**A worked example: net spin moment per atom and density of states near the Fermi level in films with (110) faces that contain cobalt**

Here we look at 13 films with (110) faces that contain cobalt. For each one, the net spin moment per atom and density of states near the Fermi level were computed with PBEsol, using VASP, and the results are collected in the table.

```
crystal,crystal structure,film,net moment per atom (μB),DOS within 0.2 eV of the Fermi level (states/eV per atom)
Co2Ni(110),I4/mmm,5.2 Å,1.431,1.52
Mn2Fe2Co(110),C2/m,11.1 Å,1.769,1.43
Ti2Co(110),I4/mmm,10.4 Å,0.011,1.16
AlCoAgIr(110),–,"8 Å, Ag at the surface",0.245,1.00
Al6Co4Ni5Ru5(110),–,"10 Å, Co at the surface",0.463,0.94
CoAg(110),P4/nmm,3.9 Å,0.925,0.93
VCo2Sn(110),Heusler,8.4 Å,0.228,0.89
VAlCo2(110),Heusler,8.0 Å,0.034,0.88
Fe2CoPt(110),Pmmm,6.3 Å,1.976,0.83
Ti2AlCo3(110),–,"12 Å, Al at the surface",0.036,0.81
Fe3Co5Ag2(110),–,"10 Å, Ag at the surface",1.615,0.81
CoGe(110),CsCl type,10.2 Å,0.264,0.65
Co3Cu2Si4(110),–,"11 Å, Cu at the surface",0.053,0.56
```

Knowing the density of states near the Fermi level of a crystal in this table tells you little about its net spin moment per atom. Averaged over the 3 crystals that contain iron, the net spin moment per atom is 1.787 μB, compared with 0.369 μB for the remaining crystals.